**Minimum direct gaps of crystals of space group Cm**

Calculated data: minimum direct gaps of 16 crystals of space group Cm. Method: PBE. Program: GPAW. Structures were relaxed with PBEsol before these calculations. Unlike the other columns, the mean atomic mass is derived from the formula.

| crystal | minimum direct gap (eV) | mean atomic mass (u) |
|---|---|---|
| Li3AuH4O4 | 2.918 | 24 |
| Si3GeC4 | 2.795 | 26 |
| YSc2Al3N6 | 1.344 | 29 |
| ScGa2InO6 | 2.440 | 40 |
| YSc3InN5 | 1.296 | 41 |
| Al2GaInS6 | 1.535 | 43 |
| Al3Ga3InP7 | 1.654 | 44 |
| TaVO5 | 1.790 | 45 |
| Al2Ga3AsP4 | 1.866 | 46 |
| AlGa4As2P3 | 1.543 | 55 |
| AlGa5As3P3 | 1.147 | 58 |
| YInN2 | 1.388 | 58 |
| In7AsP6 | 0.492 | 76 |
| Sc2Sb2Te3S3 | 1.059 | 81 |
| Al3Ga3InSb7 | 0.529 | 90 |
| Cs6ZnSnTe6 | 1.178 | 125 |

A higher mean atomic mass mostly goes with a smaller minimum direct gap in this table. Al2Ga3AsP4 goes against this: its mean atomic mass is higher than that of YSc2Al3N6 (46 u against 29 u), yet its minimum direct gap is larger (1.866 eV against 1.344 eV).

The 3 crystals that contain oxygen have a mean minimum direct gap of 2.383 eV. The others have a mean minimum direct gap of 1.371 eV. The minimum direct gap of Li3AuH4O4 is 2.918 eV, the largest here. The minimum direct gap of In7AsP6 is 0.492 eV, the smallest here.

Makeability is not shown here. Some entries are crystals that exist only on paper.